Below are 11 crystals of three elements with their elastic constant C44 and elastic constant C11. I computed every value in Quantum ESPRESSO 7.5 at the PBE+D3(BJ) level.

| crystal | C44 (GPa) | C11 (GPa) |
|---|---|---|
| Be3CS (P3m1) | 2.01 | 287 |
| LiInO2 (P4/nmm) | 32.74 | 166 |
| Ga2AsP (P-4m2) | 60.44 | 149 |
| BiBrO (P4/nmm) | 20.71 | 117 |
| BiTeF (P6_3mc) | 2.74 | 72 |
| Ca2BrCl3 (P3m1) | 5.63 | 46 |
| Ca2LiIn (Heusler) | 32.77 | 46 |
| CdSnBr6 (R3) | 4.58 | 31 |
| SnPbCl6 (R3) | 5.82 | 23 |
| SnPbBr6 (R3) | 5.96 | 22 |
| SnPbI6 (R3) | 5.48 | 20 |

Across this table, the elastic constant C44 shows no clear dependence on the elastic constant C11. In this table Ga2AsP reaches the highest elastic constant C44, 60.44 GPa, while Be3CS has the lowest elastic constant C44, 2.01 GPa.